### Table of electron affinity, minimum direct gap and ionisation energy for films that contain tellurium

This table holds calculated electron affinity, minimum direct gap and ionisation energy for 9 films that contain tellurium. I ran the calculations in GPAW at the PBEsol level. Before the calculations, the crystal structures had been relaxed with LDA.

```
crystal          crystal structure                     film  electron affinity (eV)  minimum direct gap (eV)  ionisation energy (eV)
ZnHg2Te2S(010)                   –   13 Å, S at the surface                    4.78                      0.3                    5.09
ZnHg2Te2Se(010)                  –  13 Å, Se at the surface                    4.51                      0.5                    5.01
InCuTe2(110)                 I-42d                    4.3 Å                    3.68                      1.1                    4.63
ZnCd2Te2Se(010)               Imm2                    8.7 Å                    3.98                      1.2                    5.16
Cd2TeS(11-20)                 P3m1                    8.6 Å                    3.98                      1.6                    5.56
CdPbTeSe(11-20)                R3m                    4.2 Å                    3.53                      1.9                    4.91
CdTe(110)              zinc blende                    4.5 Å                    3.32                      2.0                    5.32
Cd2TeSe(11-20)                P3m1                    4.4 Å                    3.45                      2.2                    5.67
Cs2TeCl6(111)                Fm-3m                   17.4 Å                    3.75                      2.5                    6.13
```

The minimum direct gap of Cs2TeCl6(111), 2.5 eV, is the largest in the table, and that of ZnHg2Te2S(010), 0.3 eV, is the smallest. Where the electron affinity is larger, the minimum direct gap tends to be smaller. I note Cd2TeS(11-20) and InCuTe2(110) as one departure from the rule. The electron affinity of Cd2TeS(11-20) (3.98 eV) is larger than that of InCuTe2(110) (3.68 eV), and still its minimum direct gap, 1.6 eV, is larger than 1.1 eV. Averaged over the 3 crystals that contain zinc, the minimum direct gap is 0.7 eV. For the rest it is 1.9 eV.